We ran BLYP+D3 calculations in SIESTA 5.4.2 for 8 crystals that contain iodine. The table gives the resulting formation energy, effective hole mass, effective electron mass and band gap for each of them.

\begin{tabular}{lrrrrr}
\hline
crystal & structure & formation energy (eV/atom) & hole mass (mₑ) & electron mass (mₑ) & band gap (eV) \\
\hline
Rb2Mg2I3Br3 & P-6m2 & -2.01 & 1.0 & 0.284 & 3.25 \\
Rb2Au2I3Cl3 & Fmm2 & -1.15 & 0.2 & 0.152 & 0.34 \\
Cs3SnPb2I9 & P-3m1 & -1.70 & 0.1 & 0.151 & 1.09 \\
CsRbMg2I3Br3 & P-6m2 & -2.06 & 1.0 & 0.290 & 3.32 \\
Sr2I3Br & P3m1 & -2.38 & 0.7 & 0.689 & 4.03 \\
K2Au2I3Cl3 & Fmm2 & -1.06 & 0.1 & 0.152 & 0.31 \\
Ca2I3Br & P3m1 & -2.29 & 0.8 & 0.809 & 3.68 \\
Cs3Sn2PbI9 & P-3m1 & -1.67 & 0.1 & 0.130 & 0.80 \\
\hline
\end{tabular}

Of all crystals here, Sr2I3Br comes out with the lowest formation energy, −2.38 eV/atom. At the other end is K2Au2I3Cl3, with −1.06 eV/atom. Sorted by band gap, the crystals stand in exactly the reverse order of a sort by formation energy. Among the entries, 4 crystals contain bromine. Their formation energy averages −2.19 eV/atom, and that of the other crystals −1.40 eV/atom.